**Calculation record: longitudinal speed of sound, formation energy and shear modulus of crystals of space group Pm**

This table contains 16 crystals of space group Pm. For each, the longitudinal speed of sound, formation energy and shear modulus were calculated with PET-MAD-S 1.6 in UPET.

| crystal | longitudinal speed of sound (km/s) | formation energy (eV/atom) | shear modulus (GPa) |
|---|---|---|---|
| Si2Ge9C5 | 5.01 | 0.64 | 31.63 |
| Si8Ge6SnPb5 | 4.13 | 0.27 | 29.28 |
| In8Sb3N5 | 3.56 | 0.14 | 17.32 |
| NbSiC2 | 8.14 | -0.04 | 94.50 |
| In5AgAu4 | 2.56 | -0.17 | 11.60 |
| Ga8Sb2As3P3 | 4.87 | -0.38 | 41.20 |
| HfTiIr2Si4 | 4.29 | -0.52 | 43.82 |
| ZnCd2HgTe2Se2 | 3.26 | -0.57 | 15.88 |
| Ba7CaPb16 | 2.19 | -0.59 | 11.89 |
| Si3Ge2SnN8 | 7.93 | -0.59 | 86.68 |
| Zn3Cd3Te4Se2 | 3.51 | -0.64 | 18.57 |
| HfSi2Ge2SnN8 | 6.41 | -0.68 | 37.73 |
| HfTi3Si2Ge2 | 5.92 | -0.70 | 81.08 |
| Zr4GeP7 | 6.49 | -1.03 | 75.80 |
| YScAl4N6 | 7.90 | -1.47 | 96.08 |
| Na8Tl2Br2ClF7 | 3.29 | -2.37 | 15.33 |

Of all entries, Si2Ge9C5 has the highest formation energy (0.64 eV/atom) and Na8Tl2Br2ClF7 the lowest formation energy (-2.37 eV/atom). Within this table, knowing the formation energy of a crystal does not indicate its shear modulus.